**Computed band gap and volume per atom of crystals that contain zinc**

Below are band gap and volume per atom of 16 crystals that contain zinc, calculated with PBEsol using the unnamed code. The mean atomic mass is not a calculated result. It follows from the formula.

```
crystal      structure  band gap (eV)  mean atomic mass (u)  volume per atom (Å³)
ZnCu2        CdI2 type           0.00                    64                    12
Zn3Cu           P4/mmm           0.00                    65                    13
ZnSnAs2   chalcopyrite           0.00                    83                    25
SrZnIn3           I4mm           0.00                    99                    25
ZnAg         CsCl type           0.00                    87                    15
ZnCu             Fd-3m           0.00                    64                    12
YZnCuP2           P3m1           0.00                    56                    17
ZnSnN2          P4/mmm           0.00                    53                    11
ZnCo3C           Pm-3m           0.00                    51                    10
LuZn2             Imma           0.00                   102                    18
ZnGeAs2   chalcopyrite           0.16                    72                    22
Zn7CdTe8         F-43m           1.08                    99                    29
ZnSiP2           I-42d           1.16                    39                    19
InGaZnO4           R3m           1.17                    45                    12
ZnO2              Pa-3           2.27                    32                    10
BaZnBO3F           P-6           3.72                    40                    13
```

On the whole, volume per atom follows mean atomic mass: where the mean atomic mass is higher, the volume per atom tends to be larger. Compare ZnCu2 with ZnSiP2. ZnCu2 has the higher mean atomic mass, 64 u against 39 u, and still its volume per atom of 12 Å³ is smaller than the 19 Å³ of ZnSiP2. The 3 crystals that contain oxygen have a mean volume per atom of 12 Å³, the others one of 18 Å³.